The table lists the volume per atom, maximum zone-centre phonon frequency without LO shift, formation energy and minimum optical phonon frequency of 10 crystals with the Heusler structure. I calculated all values with SevenNet-0 in SevenNet 0.13.0.

| crystal | volume per atom (Å³) | max. phonon at Γ, no LO shift (cm⁻¹) | formation energy (eV/atom) | min. optical phonon at Γ (cm⁻¹) |
|---|---|---|---|---|
| Ru2SiGe | 13.461 | 169.7 | -0.39 | -63 |
| ScZn2Ru | 15.664 | 195.7 | -0.31 | -34 |
| ScCd2Ru | 19.003 | 175.4 | -0.07 | 42 |
| TiNbRu2 | 15.437 | 166.2 | -0.49 | 55 |
| RuWMo2 | 15.546 | 112.0 | -0.02 | 75 |
| CuPd2Sn | 15.815 | 132.9 | -0.39 | 77 |
| Al2CoRu | 12.669 | 309.4 | -0.66 | 97 |
| Al2CoCu | 12.217 | 256.5 | -0.41 | 102 |
| Co2ReSi | 11.736 | 238.6 | -0.13 | 127 |
| MgFeCo2 | 12.432 | 351.8 | 0.03 | 181 |

Crystals with a higher minimum optical phonon frequency mostly have a smaller volume per atom. The tendency does not hold for CuPd2Sn and Ru2SiGe. With 77 cm⁻¹ against -63 cm⁻¹, CuPd2Sn has the higher minimum optical phonon frequency, but its volume per atom, 15.815 Å³, is larger than that of Ru2SiGe, 13.461 Å³. Where the table shows a negative frequency, I read it as an imaginary one. It tells me that the structure, as built, is not stable.